# The minimum direct gap, effective electron mass and effective hole mass of crystals of three elements

The table below lists the minimum direct gap, effective electron mass and effective hole mass of 18 crystals of three elements, all calculated with PBE+D3(BJ) in VASP. The crystal structures were relaxed beforehand with a different method, PBEsol.

```
crystal,minimum direct gap (eV),electron mass (mₑ),hole mass (mₑ)
AlGa2As3 (P-4m2),0.822,0.056,0.13
ZnIn2Te4 (I-4),0.938,0.095,0.19
Cu2ICl (P3m1),0.568,0.210,0.49
Mg5TeS4 (R3m),1.215,0.248,0.45
Ag5BrCl4 (I4/mmm),2.316,0.248,0.50
Cd2As3I (C2/c),1.152,0.250,0.52
MgZnO2 (Cm),1.972,0.270,0.87
SiGe3O8 (P2/m),2.153,0.285,1.29
CaLi4N2 (I4_1/amd),1.609,0.309,3.29
Ge2SiN4 (R3m),2.035,0.372,0.70
K6ICl5 (Cmmm),4.645,0.425,1.50
Na3LiS4 (P-6m2),1.183,0.445,0.86
Li5BrCl4 (I4/mmm),6.088,0.449,0.97
BiSbO4 (P2_1/c),1.593,0.502,1.25
LiH2N (I-4),3.599,0.557,4.18
Si3GeO8 (C2),4.624,0.605,2.48
Si3GeO8 (P3),4.768,0.621,1.92
Na3Cu5O4 (Cm),0.914,1.035,0.96
```

In this set, Na3Cu5O4 stands at the top in effective electron mass, with 1.035 mₑ, and AlGa2As3 at the bottom, with 0.056 mₑ. The effective hole mass and the effective electron mass tend to rise together: most crystals with a larger effective hole mass also have a larger effective electron mass. The comparison of CaLi4N2 with Na3Cu5O4 runs against this pattern. Although CaLi4N2 has a larger effective hole mass (3.29 mₑ versus 0.96 mₑ), its effective electron mass of 0.309 mₑ is smaller than that of Na3Cu5O4 (1.035 mₑ). SiGe3O8 also departs from the tendency. Its effective hole mass of 1.29 mₑ is larger than the 0.86 mₑ of Na3LiS4, yet its effective electron mass, 0.285 mₑ, is smaller than that of Na3LiS4, which is 0.445 mₑ. The crystals Li5BrCl4 and Na3Cu5O4 have nearly the same effective hole mass (0.97 mₑ and 0.96 mₑ), but clearly different values of effective electron mass (0.449 mₑ and 1.035 mₑ).